**Crystals of space group P3: formation energy and lattice parameter a**

This section treats 11 crystals of space group P3. The table gives their formation energy and lattice parameter a, each computed with SevenNet-0 in SevenNet 0.13.0.

| crystal | formation energy (eV/atom) | a (Å) |
|---|---|---|
| HfSi2SnO8 | -2.549 | 5.354 |
| Si2GeSnO8 | -2.154 | 5.284 |
| SiSn3O8 | -1.688 | 5.582 |
| SiGeO4 | -2.229 | 5.153 |
| Na2PClO8 | -1.050 | 5.755 |
| Na2PBrO8 | -0.928 | 5.887 |
| Ti2GeSnO8 | -2.279 | 5.797 |
| Si3SnO8 | -2.454 | 5.246 |
| TiSi2SnO8 | -2.501 | 5.329 |
| HfSi3O8 | -2.954 | 5.344 |
| Ta3Nb2CrN6 | -0.780 | 5.206 |

We find no clear connection between the formation energy and the lattice parameter a of these crystals.